Maximum shift of a host atom and defect formation energy for a set of point defects in crystals that contain ruthenium

The table below lists the maximum shift of a host atom and defect formation energy of 11 point defects in crystals that contain ruthenium, calculated with PBE in VASP 6.6.1.

```
crystal     crystal structure                                     defect  max. shift of a host atom (Å)  defect formation energy (eV)
Ti2TaNbRu4             P4/mmm        Nb-on-Ru antisite, cell of 32 atoms                           0.04                        -0.092
RuMoP                   P-62m        Ru-on-Mo antisite, cell of 27 atoms                           0.04                        -0.017
ScTaRu2Si2             Pmn2_1        Ru-on-Ta antisite, cell of 24 atoms                           0.22                         0.712
LiGa4Ru                P4/mmm               Li vacancy, cell of 23 atoms                           0.09                         0.964
Al4CoNiRu2               R-3m        Al-on-Co antisite, cell of 32 atoms                           0.12                         1.601
Ru4Si3Ge                   R3        Ru-on-Ge antisite, cell of 32 atoms                           0.24                         2.055
LaRu3C2                P6/mmm        Ru-on-La antisite, cell of 36 atoms                           0.22                         2.636
Ir2RuWO8                 Cmmm           C interstitial, cell of 25 atoms                           0.87                         2.750
Ru3WO8                   P2/m  O vacancy (site 2 of 4), cell of 23 atoms                           0.15                         3.480
IrRu3O8                  C2/m  O vacancy (site 3 of 3), cell of 23 atoms                           0.12                         3.588
RuTeSe                 Pmn2_1          Se interstitial, cell of 25 atoms                           1.23                         3.938
```

Of the crystals in the table, the Se interstitial in RuTeSe has the highest defect formation energy (3.938 eV) and the Nb-on-Ru antisite in Ti2TaNbRu4 the lowest (-0.092 eV). On the whole, the maximum shift of a host atom is larger where the defect formation energy is higher, though the tendency is not strict. The O vacancy in IrRu3O8 and the Ru-on-Ge antisite in Ru4Si3Ge run against this tendency. The O vacancy in IrRu3O8 has the higher defect formation energy of the two (3.588 eV against 2.055 eV), yet its maximum shift of a host atom is smaller (0.12 Å against 0.24 Å). For the 3 entries that contain oxygen, the defect formation energy averages 3.273 eV. The remaining entries average 1.475 eV.